The table lists the formation energy, minimum optical phonon frequency and volume per atom of 9 crystals of space group P-3m1, calculated with r2SCAN in GPAW 26.7.0.

| crystal | formation energy (eV/atom) | min. optical phonon at Γ (cm⁻¹) | volume per atom (Å³) |
|---|---|---|---|
| Ge2PbSe3 | -0.30 | -90.57 | 24.41 |
| Sn2PbS3 | -0.50 | -59.50 | 25.15 |
| Sn2PbSe3 | -0.49 | -42.15 | 27.90 |
| Sn2PbTe3 | -0.34 | -33.10 | 32.98 |
| Sc3C2I | -0.93 | 69.58 | 17.09 |
| SiGe | 0.03 | 83.78 | 21.45 |
| Cu3Pt2 | 0.09 | 91.82 | 15.13 |
| Sc3C2Cl | -1.26 | 110.63 | 15.00 |
| SrAl2Si2 | -0.36 | 112.96 | 22.68 |

SrAl2Si2 has the highest minimum optical phonon frequency in the table, 112.96 cm⁻¹, and Ge2PbSe3 has the lowest minimum optical phonon frequency, -90.57 cm⁻¹. Compared pair by pair, the crystal whose minimum optical phonon frequency is higher usually has the smaller volume per atom. The tendency does not hold for Sn2PbTe3 and Ge2PbSe3. Although Sn2PbTe3 has a higher minimum optical phonon frequency (-33.10 cm⁻¹ against -90.57 cm⁻¹), its volume per atom of 32.98 Å³ is larger than the 24.41 Å³ of Ge2PbSe3. Read a negative phonon frequency in this table as an imaginary one. An imaginary frequency means that this form of the structure is not stable.